This table holds electron affinity, maximum atomic spin moment and ionisation energy of 8 sheets that contain chromium, all worked out by calculation in VASP with PBE+D3(BJ).

| crystal | form | electron affinity (eV) | max. spin moment of an atom (μB) | ionisation energy (eV) |
|---|---|---|---|---|
| CrGeTe3 | single layer | 4.6 | 3.02 | 4.796 |
| TiCrI6 | single layer | 4.7 | 3.12 | 4.757 |
| CrMoGe2Te6 | single layer | 4.8 | 3.08 | 4.857 |
| CrBr2 | 2 layers | 4.4 | 3.68 | 4.734 |
| CrSiTe3 | single layer | 4.5 | 3.02 | 4.825 |
| CrI2 | 2 layers | 4.3 | 3.68 | 4.408 |
| Mn2CrO6 | 2 layers | 7.2 | 2.81 | 7.239 |
| Cr2SiGeTe6 | single layer | 4.5 | 3.03 | 4.833 |

A higher ionisation energy tends to go with a smaller maximum atomic spin moment, though not in every case. One exception: CrMoGe2Te6 has a higher ionisation energy than CrGeTe3, 4.857 eV against 4.796 eV, but a larger maximum atomic spin moment, 3.08 μB against 3.02 μB. Among the crystals, the 4 that contain tellurium average 3.04 μB in maximum atomic spin moment. The others average 3.32 μB. CrGeTe3 (4.796 eV) and CrBr2 (4.734 eV) are close in ionisation energy, yet their maximum atomic spin moment values, 3.02 μB and 3.68 μB, differ clearly.